# The bulk modulus and Poisson's ratio of crystals that contain selenium

Each of the 16 crystals that contain selenium in the table has its bulk modulus and Poisson's ratio from a calculation with r2SCAN+rVV10, run in VASP.

| crystal | bulk modulus (GPa) | Poisson's ratio |
|---|---|---|
| PbSe (P6_3mc) | 23.5 | 0.286 |
| GeSnTeSe (Pm) | 26.7 | 0.240 |
| SnSe (P6_3mc) | 29.0 | 0.257 |
| Al4Se3S (P3m1) | 29.1 | 0.228 |
| Hf4TeSe6S (P3m1) | 32.5 | 0.213 |
| SnSe2 (CdI2 type) | 32.5 | 0.247 |
| HfSnSe4 (P-3m1) | 33.4 | 0.240 |
| HfSnSe2S2 (P2/m) | 33.8 | 0.253 |
| TiSnSe4 (P3m1) | 34.6 | 0.261 |
| AlGaTl2Se4 (I-42m) | 34.8 | 0.287 |
| As2Te2Se (R-3m) | 36.0 | 0.234 |
| W3MoSe8 (P-6m2) | 51.2 | 0.211 |
| HgSe (wurtzite) | 52.5 | 0.393 |
| PtTeSe (P3m1) | 57.8 | 0.253 |
| Cd3Te2Se (P-3m1) | 61.3 | 0.305 |
| ScSe (NiAs type) | 89.6 | 0.250 |

The bulk modulus ranges from 23.5 GPa for PbSe to 89.6 GPa for ScSe. Sorting by bulk modulus leaves the Poisson's ratio without a recognisable pattern. Among the 6 crystals that contain tin, the mean bulk modulus is 31.7 GPa. The other crystals give a mean of 46.8 GPa.